Calculated band gaps for crystals of space group R3

We calculated the band gaps of 9 crystals of space group R3 with G0W0@PBE, using VASP 6.6.1. The results are shown in the table below. The crystal structures used here were relaxed beforehand with a different method, PBEsol. We should keep in mind that the mean atomic mass is not a calculated result. It is simply read off from the formula. These results say nothing about whether each crystal can be made in practice. A few of them exist only on paper.

```
crystal     band gap (eV)  mean atomic mass (u)
Na2TaNbO6             4.0                    42
LaScAlGaO6            6.8                    38
Li2TaPO6              5.5                    32
AlGa2InS6             1.7                    47
NaTa2AgO6             3.5                    59
Al2Se3                2.4                    58
LaAl2GaO6             5.9                    36
ZnCdSn2O6             2.6                    51
LaScAl2O6             7.1                    33
```

In this table, a larger band gap mostly comes with a lower mean atomic mass. We should read this as a tendency, since not every pair of crystals follows it. One exception is given by NaTa2AgO6 and AlGa2InS6, with values of band gap of 3.5 eV and 1.7 eV and values of mean atomic mass of 59 u and 47 u. Here the crystal with the larger band gap, NaTa2AgO6, has the higher mean atomic mass. Likewise, LaScAlGaO6 and Li2TaPO6 do not fit the tendency. The band gap of LaScAlGaO6 (6.8 eV) is larger than that of Li2TaPO6 (5.5 eV), while the mean atomic mass of LaScAlGaO6 (38 u) is higher than the mean atomic mass of Li2TaPO6 (32 u). The band gap spans a range from 1.7 eV for AlGa2InS6 up to 7.1 eV for LaScAl2O6. These are the smallest and largest values in the table.